# Films that contain antimony: surface energy and mean nearest-neighbour distance

Here we compare 12 films that contain antimony by their surface energy and mean nearest-neighbour distance. All values come from calculations with PET-MAD-S 1.6 in UPET.

<table>
<tr><th>crystal</th><th>crystal structure</th><th>film</th><th>surface energy (J/m²)</th><th>mean nearest-neighbour distance (Å)</th></tr>
<tr><td>Rb2SbBr6(111)</td><td>Fm-3m</td><td>18.4 Å</td><td>0.086</td><td>2.907</td></tr>
<tr><td>GeSb2Te4(10-11)</td><td>R-3m</td><td>7.3 Å</td><td>0.207</td><td>2.821</td></tr>
<tr><td>SrCaCu2Sb2(11-20)</td><td>P-3m1</td><td>9.0 Å</td><td>0.869</td><td>2.761</td></tr>
<tr><td>GaIn2Sb3(010)</td><td>Imm2</td><td>6.8 Å</td><td>0.514</td><td>2.739</td></tr>
<tr><td>CaZn2Sb2(10-11)</td><td>P-3m1</td><td>10.2 Å</td><td>0.418</td><td>2.738</td></tr>
<tr><td>Ga2InSb3(010)</td><td>Imm2</td><td>13.5 Å</td><td>0.527</td><td>2.674</td></tr>
<tr><td>ZnSnSb2(110)</td><td>I-42d</td><td>6.7 Å</td><td>0.557</td><td>2.672</td></tr>
<tr><td>Ga3InSb2As2(11-20)</td><td>P3m1</td><td>6.4 Å</td><td>0.462</td><td>2.520</td></tr>
<tr><td>Ga3Sb2As(100)</td><td>Imm2</td><td>6.4 Å</td><td>0.610</td><td>2.512</td></tr>
<tr><td>Al2GaSbAs2(11-20)</td><td>P3m1</td><td>8.4 Å</td><td>0.658</td><td>2.475</td></tr>
<tr><td>AlGa2SbP2(11-20)</td><td>P3m1</td><td>8.1 Å</td><td>0.668</td><td>2.388</td></tr>
<tr><td>CoSbS(001)</td><td>Pbca</td><td>11.5 Å</td><td>0.903</td><td>2.277</td></tr>
</table>

Crystals with a higher surface energy mostly have a smaller mean nearest-neighbour distance. SrCaCu2Sb2(11-20) runs against this tendency: its surface energy is higher than that of Ga3InSb2As2(11-20) (0.869 J/m² against 0.462 J/m²), yet its mean nearest-neighbour distance is larger (2.761 Å against 2.520 Å). The lowest surface energy belongs to Rb2SbBr6(111) (0.086 J/m²), the highest surface energy to CoSbS(001) (0.903 J/m²).